This table holds calculated volume per atom and density for 15 crystals of two elements. The method is BLYP+D4, and the program is VASP. The mean atomic mass is not a calculated result. It follows from the formula.

| crystal | mean atomic mass (u) | volume per atom (Å³) | density (g/cm³) |
|---|---|---|---|
| MnS (rock salt) | 43 | 15.32 | 4.71 |
| PbS (Cmcm) | 120 | 28.46 | 6.98 |
| PbS (WC type) | 120 | 27.28 | 7.28 |
| MgB2 (P6/mmm) | 15 | 9.19 | 2.77 |
| PbS (rock salt) | 120 | 28.76 | 6.91 |
| CuO (C2/c) | 40 | 11.03 | 5.99 |
| SrO (rock salt) | 52 | 17.55 | 4.90 |
| BN (R3m) | 12 | 8.55 | 2.41 |
| HfN (rock salt) | 96 | 11.66 | 13.71 |
| HgTe (rock salt) | 164 | 28.81 | 9.46 |
| ZrO2 (P4_2/nmc) | 41 | 11.56 | 5.90 |
| HfO2 (fluorite) | 70 | 10.91 | 10.68 |
| BN (P6_3/mmc) | 12 | 8.57 | 2.40 |
| SiO2 (P4_12_12) | 20 | 13.07 | 2.54 |
| MgSi (P4/mmm) | 26 | 17.34 | 2.51 |

The volume per atom ranges from 8.55 Å³ for BN (R3m) up to 28.81 Å³ for HgTe. Crystals with a larger volume per atom mostly have a higher mean atomic mass too. MgSi and HfO2 go against this. MgSi has the larger volume per atom, 17.34 Å³ to 10.91 Å³, while its mean atomic mass of 26 u is lower than the 70 u of HfO2. Averaged over the 3 crystals that contain lead, the volume per atom is 28.17 Å³. Over the remaining ones it is 13.63 Å³.